Table of minimum direct gaps for crystals that contain zirconium

Below are the minimum direct gaps of 11 crystals that contain zirconium. The calculations used LDA as implemented in GPAW 26.7.0. These calculations start from structures relaxed with r2SCAN. The mean atomic mass is not a calculated result. It follows directly from the formula.

| crystal | mean atomic mass (u) | minimum direct gap (eV) |
|---|---|---|
| ZrSnPb2O6 (P4/mmm) | 72 | 2.3 |
| PbZrO3 (Amm2) | 69 | 2.8 |
| ZrTiPb2O6 (Pmm2) | 65 | 2.3 |
| ZrHf3O8 (P2/m) | 63 | 3.6 |
| BaZr2PbO6 (Fm-3m) | 62 | 2.9 |
| Ba2ZrSnO6 (Fm-3m) | 58 | 4.0 |
| Zr2HfSiC4 (P3m1) | 55 | 1.2 |
| ZrHfSn2O8 (Pm) | 53 | 2.9 |
| Zr3GeO8 (Amm2) | 40 | 2.7 |
| Ca2ZrTiO6 (P4/mmm) | 32 | 2.4 |
| ZrSi2O6 (Immm) | 27 | 2.1 |

Knowing the mean atomic mass of a crystal in this table tells little about its minimum direct gap. The minimum direct gap ranges from 1.2 eV for Zr2HfSiC4 to 4.0 eV for Ba2ZrSnO6.